### Minimum direct gap, effective electron mass and effective hole mass computed for single layers

The table lists 10 single layers with their minimum direct gap, effective electron mass and effective hole mass. Every value comes from my PBEsol calculations in GPAW 26.7.0.

| crystal | minimum direct gap (eV) | electron mass (mₑ) | hole mass (mₑ) |
|---|---|---|---|
| Pb3ICl5 | 2.8 | 0.393 | 2.0 |
| PH6CF | 4.5 | 0.876 | 3.1 |
| PbI2 | 2.8 | 0.251 | 1.1 |
| CsF | 4.7 | 0.821 | 1.3 |
| In4TeSeS2 | 1.2 | 0.204 | 0.2 |
| PbS | 1.5 | 0.143 | 0.2 |
| Ta2BiAsS4O4 | 2.2 | 0.531 | 0.3 |
| HgBiSe2S | 0.9 | 0.379 | 1.9 |
| MgH2O2 | 3.4 | 0.724 | 1.1 |
| SrBiO2F | 1.4 | 0.202 | 0.4 |

CsF comes out on top in minimum direct gap at 4.7 eV, while HgBiSe2S sits at the bottom with 0.9 eV. I see a general trend: a larger minimum direct gap usually comes with a larger effective electron mass.

One case that goes against this is PbS and HgBiSe2S: PbS has the larger minimum direct gap of the two (1.5 eV against 0.9 eV), yet its effective electron mass of 0.143 mₑ is smaller than the 0.379 mₑ of HgBiSe2S. The 4 crystals that contain sulfur have a mean minimum direct gap of 1.4 eV. For the others it is 3.3 eV.